### Table of single layers: band gap, ionisation energy and electron affinity

The table lists the band gap, ionisation energy and electron affinity of 20 single layers. All values were calculated with HSE06 in the unnamed plane-wave code. Relaxation of the structures was done beforehand, with PBE.

| crystal | band gap (eV) | ionisation energy (eV) | electron affinity (eV) |
|---|---|---|---|
| GeSeS | 0.6 | 6.3 | 5.67 |
| Hf4PtTeSeS8 | 0.7 | 5.5 | 4.76 |
| Zr2TiSe6 | 0.9 | 5.9 | 5.06 |
| Sc2SnTe4 | 1.1 | 5.5 | 4.43 |
| SnBi2Te4 | 1.1 | 5.5 | 4.34 |
| ZrSe2 | 1.2 | 6.2 | 4.99 |
| ZrSeS | 1.3 | 6.4 | 5.17 |
| SnSeS | 1.6 | 6.7 | 5.20 |
| PtSe2 | 2.0 | 6.2 | 4.24 |
| ZnGe2O3 | 3.1 | 5.4 | 2.37 |
| CrClO | 3.4 | 7.7 | 4.36 |
| GaN | 3.4 | 6.0 | 2.60 |
| Ga3AlN4 | 3.6 | 6.0 | 2.40 |
| GaAlN2 | 3.8 | 6.0 | 2.24 |
| GaAl3N4 | 3.9 | 6.0 | 2.13 |
| AlN | 4.0 | 6.1 | 2.05 |
| MnBr2 | 4.2 | 7.3 | 3.15 |
| MnZnCl4 | 4.6 | 7.9 | 3.33 |
| MgMnZn2Cl8 | 4.9 | 8.0 | 3.10 |
| MgZnCl4 | 6.0 | 9.0 | 2.92 |

The electron affinity ranges from 2.05 eV for AlN to 5.67 eV for GeSeS. Crystals with a larger band gap mostly have a smaller electron affinity. This is a tendency, not a strict rule. Against this tendency, the electron affinity of MnZnCl4 (3.33 eV) is larger than that of ZnGe2O3 (2.37 eV), although MnZnCl4 has a larger band gap (4.6 eV against 3.1 eV).